## Calculated minimum optical phonon frequency, Poisson's ratio and Young's modulus of crystals that contain tellurium

The following table gathers 9 crystals that contain tellurium, together with their minimum optical phonon frequency, Poisson's ratio and Young's modulus as calculated at the PET-MAD-S 1.6 level in UPET 0.3.1.

\begin{tabular}{lrrrr}
\hline
crystal & structure & min. optical phonon at Γ (cm⁻¹) & Poisson's ratio & Young's modulus (GPa) \\
\hline
MoTeSe & Pmn2\_1 & 106.88 & 0.21 & 167.0 \\
Mg5Te4S & I4/mmm & -125.57 & 0.22 & 74.3 \\
Zn5Te4Se & I-4 & 68.47 & 0.28 & 64.3 \\
Mg4TeS3 & P3m1 & 46.37 & 0.34 & 49.7 \\
CdTe & P3\_121 & 26.44 & 0.33 & 44.2 \\
ZnCd4Te5 & R3m & 18.18 & 0.35 & 36.2 \\
Cs2TiAg2Te4 & P4\_2/mcm & 25.30 & 0.28 & 26.6 \\
Rb2Pd3Te4 & Fddd & 16.08 & 0.29 & 19.4 \\
K5AgTe3 & P-62m & 34.08 & 0.38 & 7.9 \\
\hline
\end{tabular}

Crystals with a higher Poisson's ratio tend to have a lower Young's modulus. You can see an exception in Mg4TeS3 and Cs2TiAg2Te4: Mg4TeS3 has the higher Poisson's ratio of the two, 0.34 compared with 0.28, and still its Young's modulus (49.7 GPa) is higher than that of Cs2TiAg2Te4 (26.6 GPa). The Poisson's ratio ranges from 0.21 for MoTeSe up to 0.38 for K5AgTe3. When you look through the phonon frequencies in the table, keep in mind that a negative value stands for an imaginary frequency, so any such value shows that the structure is not stable in this form.